What follows is a table of 15 point defects in crystals that contain indium with their maximum gap near the Fermi level, distance to the site's neighbours and change in volume per atom, each value calculated with PBEsol in GPAW 26.7.0.

| crystal | crystal structure | defect | max. gap near the Fermi level (eV) | mean distance to neighbours (Å) | change in volume (%) |
|---|---|---|---|---|---|
| InS | Pnnm | 6.25% Cd | 0.5 | 2.633 | -2.712 |
| In3AsP2 | P3m1 | 8.33% Zn | 0.3 | 2.409 | -2.243 |
| Ga4InAs5 | I-4 | 8.33% Be | 0.4 | 2.272 | -2.086 |
| ScInSe3 | P6_3/mmc | 16.7% Cl | 0.6 | 2.461 | -2.056 |
| LiIn2CuSe4 | I-4 | 25% Ti | 0.8 | 2.458 | -1.796 |
| VInC2 | Cm | 25% Hf, +1.5% biaxial strain in the (11-20) plane | 0.7 | 2.160 | -0.831 |
| NaInSe2 | R-3m | P-doped, cell of 28 atoms | 0.9 | 2.816 | -0.494 |
| AlGaInAs3 | Pm | Zn-doped, cell of 24 atoms | 0.4 | 2.449 | -0.487 |
| Al3GaIn3As7 | R3m | Ge-doped, cell of 42 atoms | 0.3 | 2.468 | 0.085 |
| GaIn3S6 | R3 | Hg-doped, cell of 30 atoms | 0.3 | 2.700 | 0.336 |
| Cs2LiInCl4 | P4mm | Se-doped, cell of 32 atoms | 2.5 | 2.553 | 0.416 |
| ScInN2 | P3m1 | Sn-doped, −1% biaxial strain in the (0001) plane, cell of 36 atoms | 1.3 | 2.088 | 0.844 |
| MgIn4CdO8 | F-43m | 6.25% H | 2.0 | 2.247 | 0.973 |
| AlIn2As3 | Imm2 | Cd-doped, cell of 30 atoms | 0.2 | 2.598 | 1.105 |
| Na3In2CoO6 | C2/m | 16.7% N | 0.3 | 1.830 | 1.392 |

Of all the crystals in the table, Na3In2CoO6 with 16.7% N has the largest change in volume per atom, at 1.392 %, while InS with 6.25% Cd has the smallest, at -2.712 %. In this set of crystals, knowing the distance to the site's neighbours tells you little about the change in volume per atom. Ga4InAs5 with 8.33% Be and MgIn4CdO8 with 6.25% H have nearly the same distance to the site's neighbours, 2.272 Å and 2.247 Å, yet their changes in volume per atom differ clearly, at -2.086 % and 0.973 %.